The following table holds calculated values. It gives the minimum direct gaps for 10 crystals that contain chlorine. The calculations used LDA in ABINIT. The geometries come from an earlier relaxation with r2SCAN, a separate method. Unlike the other columns, the mean atomic mass does not come from the calculations. It is read off the formula.

```
crystal               structure  mean atomic mass (u)  minimum direct gap (eV)
CuCl                   wurtzite                 49.50                     0.48
Ba2TlPCl2                 P-6m2                 96.82                     0.52
Cs2SnPbBr2Cl4            I4/mmm                 89.33                     0.98
Cs2Pb2Br3Cl3               Pmm2                102.63                     1.70
CsPbCl3        cubic perovskite                 89.29                     1.89
TaClO2                   P4/mmm                 62.10                     2.12
Tl2SnCl6                  Fm-3m                 82.24                     2.21
Rb2SnCl6                  Fm-3m                 55.82                     2.29
Cs2BaSnBr2Cl4            I4/mmm                 82.35                     3.08
Cs2Ba2Br3Cl3               Pmm2                 88.65                     3.87
```

The minimum direct gap does not follow the mean atomic mass in any clear way here. Among these crystals, the minimum direct gap is largest for Cs2Ba2Br3Cl3 (3.87 eV). It is smallest for CuCl (0.48 eV). The mean atomic mass is almost equal for CsPbCl3 (89.29 u) and Cs2Ba2Br3Cl3 (88.65 u). The minimum direct gap is not. It is 1.89 eV for CsPbCl3 and 3.87 eV for Cs2Ba2Br3Cl3.